Table of band gap and effective electron mass for crystals of space group I-4m2

The values of band gap and effective electron mass shown here for 6 crystals of space group I-4m2 come from LDA calculations carried out in Quantum ESPRESSO 7.5. Structures were not relaxed in these runs but taken from a prior relaxation with PBEsol. Unlike the other columns, the mean atomic mass comes straight from the formula rather than from the calculations.

```
crystal,mean atomic mass (u),band gap (eV),electron mass (mₑ)
B3AsP2,28.22,1.0,0.33
Si4SnC5,29.11,1.1,0.30
B3SbP2,36.02,0.4,0.34
HfTiO4,48.39,2.2,0.75
Zn3Be2Se4S,56.21,1.8,0.16
Zn3Te2Se,88.39,0.9,0.07
```

We see no consistent pattern between the effective electron mass and the band gap among these entries. HfTiO4 has the largest band gap in the table, at 2.2 eV, while B3SbP2 has the smallest band gap, at 0.4 eV. LDA tends to give band gaps that are smaller than those measured.